## Calculated values of lattice thermal conductivity at 300 K and mean nearest-neighbour distance for crystals that contain aluminium

We calculated the lattice thermal conductivity at 300 K and mean nearest-neighbour distance of 15 crystals that contain aluminium with PET-OMAD-S+D3(BJ), running UPET, and the values are set out in the table below.

| crystal | lattice thermal conductivity at 300 K (W/(m K)) | mean nearest-neighbour distance (Å) |
|---|---|---|
| ScAl2N3 (P3m1) | 105.25 | 1.91 |
| AlInO3 (R3m) | 30.23 | 1.93 |
| Al2GaInN4 (I-42m) | 74.80 | 1.93 |
| Al2BP3 (Imm2) | 67.05 | 2.10 |
| AlGa3P4 (R3m) | 48.83 | 2.34 |
| Al2GaP3 (Imm2) | 37.30 | 2.34 |
| Al2InP3 (Imm2) | 26.66 | 2.37 |
| AlGaInP3 (Imm2) | 29.74 | 2.38 |
| HgAl2Se4 (I-4) | 1.98 | 2.42 |
| Ga3AlAs4 (R3m) | 27.14 | 2.43 |
| AlGaIn4P6 (P3m1) | 24.07 | 2.43 |
| AlGaIn4As6 (P3m1) | 9.89 | 2.52 |
| Al2InSb2As (I-4m2) | 8.13 | 2.58 |
| Al5GaSb6 (P-4m2) | 29.43 | 2.63 |
| Al3InSb4 (Pmm2) | 12.15 | 2.65 |

As a tendency, the lattice thermal conductivity at 300 K decreased across the table as the mean nearest-neighbour distance increased. One exception was Al5GaSb6: its mean nearest-neighbour distance was larger than that of HgAl2Se4 (2.63 Å against 2.42 Å), yet its lattice thermal conductivity at 300 K, 29.43 W/(m K), was higher than the 1.98 W/(m K) of HgAl2Se4. The lattice thermal conductivity at 300 K ranged from 1.98 W/(m K) for HgAl2Se4 to 105.25 W/(m K) for ScAl2N3. Such calculations left open whether all these crystals could be made. Some of them had never existed except on paper.